We calculated the volume per atom, density and lattice parameter c of 6 crystals with the rutile structure with r2SCAN+SOC in the unnamed code. The results are collected in the table. The mean atomic mass is derived from the composition and does not depend on the calculations.

```
crystal,mean atomic mass (u),volume per atom (Å³),density (g/cm³),c (Å)
SnO2,50,12.084,6.903,3.200
Mo2N,69,12.361,9.221,2.915
Ti2N,37,12.269,4.951,3.022
RuO2,44,10.399,7.083,3.106
IrO2,75,10.660,11.642,3.162
Si2N,23,22.853,1.700,2.930
```

As a tendency, the lattice parameter c is smaller for the crystals with a larger volume per atom. The tendency fails for SnO2 and RuO2. Although SnO2 has the larger volume per atom, 12.084 Å³ against 10.399 Å³, its lattice parameter c of 3.200 Å is larger than the 3.106 Å of RuO2. Crystals that contain oxygen, 3 in this table, reach a mean volume per atom of 11.048 Å³. The remaining crystals have a mean of 15.828 Å³.